### On the density of states near the Fermi level and substitution energy of point defects in crystals that contain carbon

Below are density of states near the Fermi level and substitution energy of 10 point defects in crystals that contain carbon, all computed with LDA using GPAW.

```
crystal    crystal structure                             defect  DOS within 0.4 eV of the Fermi level (states/eV per atom)  substitution energy (eV)
Zr4CdSnC2              P-6m2         Bi-doped, cell of 32 atoms                                                       0.49                     0.449
TaVC2                   R-3m          W-doped, cell of 28 atoms                                                       0.42                     1.442
Ti4AlGeC2              P-6m2         In-doped, cell of 32 atoms                                                       0.37                     0.808
WMoC2                  P-3m1          B-doped, cell of 36 atoms                                                       0.34                     0.360
Ti2CN                   R-3m          O-doped, cell of 28 atoms                                                       0.32                    −4.327
SrCaAs4C2               Pmmm         La-doped, cell of 32 atoms                                                       0.28                    −0.346
Y2C2IBr                    –  Se-doped, sheet, cell of 24 atoms                                                       0.24                     1.416
NbW2C2N                 P3m1          S-doped, cell of 24 atoms                                                       0.18                     2.204
HfC                rock salt          Y-doped, cell of 32 atoms                                                       0.15                     2.047
Si4Ge3C                   Cm          N-doped, cell of 32 atoms                                                       0.13                    −2.099
```

The density of states near the Fermi level spans from 0.13 states/eV per atom for N-doped Si4Ge3C to 0.49 states/eV per atom for Bi-doped Zr4CdSnC2. In this set, the substitution energy does not follow the density of states near the Fermi level in any clear way. The energies given are for neutral defects and for exchange of atoms with the pure elements.